### Density and volume per atom for a set of crystals that contain oxygen

For 16 crystals that contain oxygen, the density and volume per atom were calculated with RPBE+D3, using VASP, and the results are collected in the following table. No calculation is needed for the mean atomic mass, which is determined by the formula of each crystal.

| crystal | density (g/cm³) | volume per atom (Å³) | mean atomic mass (u) |
|---|---|---|---|
| HfO2 (Pca2_1) | 10.37 | 11.2 | 70 |
| HfO2 (P4_2/mnm) | 9.18 | 12.7 | 70 |
| Eu2O3 (P-3m1) | 7.88 | 14.8 | 70 |
| CdO (rock salt) | 7.59 | 14.0 | 64 |
| BiClO (P4/nmm) | 7.33 | 19.7 | 87 |
| WO3 (P4/nmm) | 6.68 | 14.4 | 58 |
| SnO2 (rutile) | 6.61 | 12.6 | 50 |
| NiO (rock salt) | 6.52 | 9.5 | 37 |
| Cu2O (Pn-3m) | 5.84 | 13.6 | 48 |
| BaTiO3 (P4mm) | 5.67 | 13.7 | 47 |
| Sr3SnO (Pm-3m) | 4.69 | 28.1 | 80 |
| TiO2 (P4_2/mnm) | 4.14 | 10.7 | 27 |
| TiO2 (C2/m) | 3.96 | 11.2 | 27 |
| Al2O3 (R-3) | 3.72 | 9.1 | 20 |
| MgO2 (Pa-3) | 3.17 | 9.8 | 19 |
| BPO4 (I-4) | 2.74 | 10.7 | 18 |

If the crystals are compared pairwise, the one with the higher mean atomic mass mostly also has the larger volume per atom. If HfO2 (Pca2_1) is compared with BaTiO3, the tendency is seen to be reversed. The mean atomic mass of HfO2 (Pca2_1) (70 u) is higher than that of BaTiO3 (47 u), whereas its volume per atom (11.2 Å³) is smaller than that of BaTiO3 (13.7 Å³). The largest volume per atom in the table is found for Sr3SnO, at 28.1 Å³, and the smallest volume per atom for Al2O3, at 9.1 Å³.